Each of the 9 crystals that contain zinc in the table has its band gap, density and maximum zone-centre phonon frequency without LO shift listed, as calculated with PBEsol in the unnamed code.

| crystal | structure | band gap (eV) | density (g/cm³) | max. phonon at Γ, no LO shift (cm⁻¹) |
|---|---|---|---|---|
| ZnCdSe2 | R-3m | 0.000 | 6.885 | 165.89 |
| ZnPb2Te2Se | I4/mmm | 0.000 | 7.616 | 205.15 |
| Zn2Ag | I4/mcm | 0.000 | 8.020 | 244.09 |
| ZnCu2GeSe4 | I-42m | 0.000 | 5.636 | 260.13 |
| ZnIn2Ni | P-3m1 | 0.000 | 7.828 | 268.57 |
| Mg5ZnTe6 | P-31m | 0.000 | 5.208 | 290.88 |
| Zn3HgS4 | P-4m2 | 1.099 | 5.290 | 319.78 |
| Sr2Zn3As2O2 | I4/mmm | 0.648 | 5.972 | 478.72 |
| MgHf2ZnO6 | R3 | 4.394 | 7.876 | 656.68 |

Crystals with a higher maximum zone-centre phonon frequency without LO shift mostly have a larger band gap as well. Sr2Zn3As2O2 and Zn3HgS4 go against this. The maximum zone-centre phonon frequency without LO shift is 478.72 cm⁻¹ for Sr2Zn3As2O2 and 319.78 cm⁻¹ for Zn3HgS4, while the band gap is 0.648 eV for Sr2Zn3As2O2 and 1.099 eV for Zn3HgS4, so Sr2Zn3As2O2 has the smaller band gap despite its higher maximum zone-centre phonon frequency without LO shift.

Not all of the crystals listed here are necessarily possible to make, and calculations of this kind cannot tell. Some exist only on paper.